For 8 films with (100) faces that contain iodine, the band gap, ionisation energy, surface energy and electron affinity were calculated with PBEsol in GPAW 26.7.0 and are given in the table.

```
crystal	crystal structure	film	band gap (eV)	ionisation energy (eV)	surface energy (J/m²)	electron affinity (eV)
Ca3H2I4(100)	I4/mmm	8.9 Å	3.23	6.234	0.14	3.0
Cs3Rb3IBr2Cl3(100)	Cmm2	8.7 Å	3.69	5.061	0.15	1.4
MgScSe2I(100)	I-4m2	8.5 Å	0.79	5.141	0.32	4.3
KIO3(100)	P2_1/m	8.3 Å	3.46	6.263	0.27	2.8
BaIF(100)	P4/nmm	4.6 Å	4.13	6.414	0.24	2.3
AlGaAg2As2I2(100)	C2	12.3 Å	0.92	5.050	0.42	4.1
Cs3I2Br(100)	Cmmm	15.7 Å	3.37	4.813	0.13	1.4
Li3ICl2(100)	I4/mmm	11.6 Å	3.23	5.118	0.18	1.9
```

As a tendency, the surface energy increases with the electron affinity. Ca3H2I4(100) has a larger electron affinity than BaIF(100), 3.0 eV against 2.3 eV. Its surface energy is nevertheless lower, 0.14 J/m² against 0.24 J/m².